Poisson's ratio and lattice parameter a of crystals of space group Pm-3n

Here we look at 8 crystals of space group Pm-3n. For each one, the table gives the Poisson's ratio and lattice parameter a, calculated with MACE-MPA-0 using MACE 0.3.16.

| crystal | Poisson's ratio | a (Å) |
|---|---|---|
| Nb3In | 0.2972 | 5.329 |
| Nb3Cd | 0.3135 | 5.293 |
| Mo3Ge | 0.3426 | 4.968 |
| Ta3Pt | 0.3453 | 5.151 |
| NiMo3 | 0.3476 | 4.896 |
| Ta3Ir | 0.3655 | 5.142 |
| Fe3As | 0.3669 | 4.598 |
| AgMo3 | 0.3903 | 5.037 |

The crystal with the highest Poisson's ratio is AgMo3 (0.3903), and the one with the lowest Poisson's ratio is Nb3In (0.2972). As a rule, crystals with a larger lattice parameter a have a lower Poisson's ratio, though the rule does not hold in every case. One exception is given by Ta3Ir and Mo3Ge, with values of lattice parameter a of 5.142 Å and 4.968 Å and values of Poisson's ratio of 0.3655 and 0.3426. Here the crystal with the larger lattice parameter a, Ta3Ir, has the higher Poisson's ratio.